## Table of crystals that contain nickel with mean nearest-neighbour distance and formation energy

Below are 15 crystals that contain nickel. The columns give their mean nearest-neighbour distance and formation energy. These values come from SevenNet-l3i5 calculations in SevenNet 0.13.0.

| crystal | structure | mean nearest-neighbour distance (Å) | formation energy (eV/atom) |
|---|---|---|---|
| Co2NiRuSi8 | R3m | 2.308 | -0.4397 |
| CoNi2Mo | F-43m | 2.498 | 0.0266 |
| NiCuSe2 | P3m1 | 2.347 | -0.1512 |
| MnNiAs2 | P-3m1 | 2.453 | -0.2707 |
| FeNiPt2 | P4/mmm | 2.671 | -0.0264 |
| Ni3Te2 | P2_1/m | 2.489 | -0.2093 |
| NbNi2Rh | P4/mmm | 2.670 | -0.3276 |
| Co2NiSn | P4/mmm | 2.627 | -0.0197 |
| Ni3Sn | I4/mmm | 2.596 | -0.1968 |
| NiPdSi | half-Heusler | 2.409 | -0.1711 |
| ZnNi | CsCl type | 2.500 | -0.2571 |
| Mn6NiIrN2 | Fm-3m | 2.093 | -0.1600 |
| NiPt | P4/mmm | 2.643 | -0.1127 |
| ZrHfNiSi2 | I-4m2 | 2.552 | -0.5409 |
| CoNiCuGe2 | Pm | 2.412 | -0.2378 |

FeNiPt2 has the largest mean nearest-neighbour distance in the table, at 2.671 Å. Mn6NiIrN2 has the smallest, at 2.093 Å. In this table, the mean nearest-neighbour distance and the formation energy show no clear relation.